# Calculated elastic constant C13, mean nearest-neighbour distance and maximum zone-centre phonon frequency without LO shift of crystals of space group P4mm

This table covers 10 crystals of space group P4mm. For each, it gives the elastic constant C13, mean nearest-neighbour distance and maximum zone-centre phonon frequency without LO shift, calculated with PET-OMat-S in UPET.

| crystal | C13 (GPa) | mean nearest-neighbour distance (Å) | max. phonon at Γ, no LO shift (cm⁻¹) |
|---|---|---|---|
| MoBiN3 | 41 | 1.976 | 915.24 |
| TaNbV2CN3 | 173 | 2.139 | 653.26 |
| TiTaNb2N4 | 161 | 2.189 | 584.56 |
| HfFeCo3Ni3 | 146 | 2.487 | 263.92 |
| Mn2Al2GaSi | 63 | 2.488 | 351.59 |
| CaZrPd6B | 122 | 2.497 | 523.02 |
| Al3NiCuPt | 136 | 2.571 | 354.52 |
| Ti2Al3NiRu4 | 112 | 2.597 | 368.80 |
| Co3Cu3Sb2 | 93 | 2.627 | 238.68 |
| Zn2SnSbP | 34 | 2.707 | 199.78 |

The mean nearest-neighbour distance largely runs against the maximum zone-centre phonon frequency without LO shift. Crystals with a higher maximum zone-centre phonon frequency without LO shift mostly show a smaller mean nearest-neighbour distance. Ti2Al3NiRu4 and HfFeCo3Ni3 go against this trend. The maximum zone-centre phonon frequency without LO shift of Ti2Al3NiRu4 is higher (368.80 cm⁻¹ against 263.92 cm⁻¹). Yet its mean nearest-neighbour distance is larger: 2.597 Å against 2.487 Å. The largest mean nearest-neighbour distance in the table belongs to Zn2SnSbP (2.707 Å). The smallest mean nearest-neighbour distance belongs to MoBiN3 (1.976 Å).